Density of states near the Fermi level and change in volume per atom of point defects in crystals that contain nitrogen from calculation

In what follows, 15 point defects in crystals that contain nitrogen are compared by their density of states near the Fermi level and change in volume per atom, all calculated with PBEsol in the unnamed plane-wave code.

| crystal | crystal structure | defect | DOS within 0.4 eV of the Fermi level (states/eV per atom) | change in volume (%) |
|---|---|---|---|---|
| Hf2Ti4C3N3 | Cm | 25% Fe | 0.35 | -2.33 |
| Ga2AsN | R3m | S-doped, cell of 28 atoms | 0.12 | -0.34 |
| ZrTiN2 | P2/m | 25% Hf | 0.37 | -0.29 |
| Ti3NbCN3 | R3m | Mn-doped, cell of 32 atoms | 0.43 | 0.09 |
| MoN | P6_3/mmc | W-doped, −0.8% biaxial strain in the (0001) plane, cell of 32 atoms | 0.40 | 0.10 |
| TiN | rock salt | C-doped, cell of 32 atoms | 0.39 | 0.37 |
| WMo7N8 | Pmm2 | Ta-doped, cell of 32 atoms | 0.38 | 0.48 |
| TaMoCN | P-6m2 | O-doped, cell of 32 atoms | 0.49 | 0.95 |
| TaMoN | P4/nmm | 6.25% As | 0.29 | 2.59 |
| ZrNbN2 | P-6m2 | S-doped, cell of 36 atoms | 0.38 | 2.60 |
| HfTi4N5 | R-3m | P-doped, cell of 40 atoms | 0.39 | 2.92 |
| Sc5N4 | R-3m | 6.25% P | 0.30 | 3.08 |
| Ti2CN | Pmmn | 6.25% Pb | 0.31 | 3.67 |
| Zr3HfNb2N6 | P-6m2 | 16.7% Sn | 0.32 | 3.98 |
| Ta6C2N | P312 | Se-doped, cell of 27 atoms | 0.36 | 4.25 |

Across these crystals, the change in volume per atom does not follow the density of states near the Fermi level in any evident way. Between Hf2Ti4C3N3 with 25% Fe and Se-doped Ta6C2N lies the full spread in change in volume per atom, from -2.33 % to 4.25 %.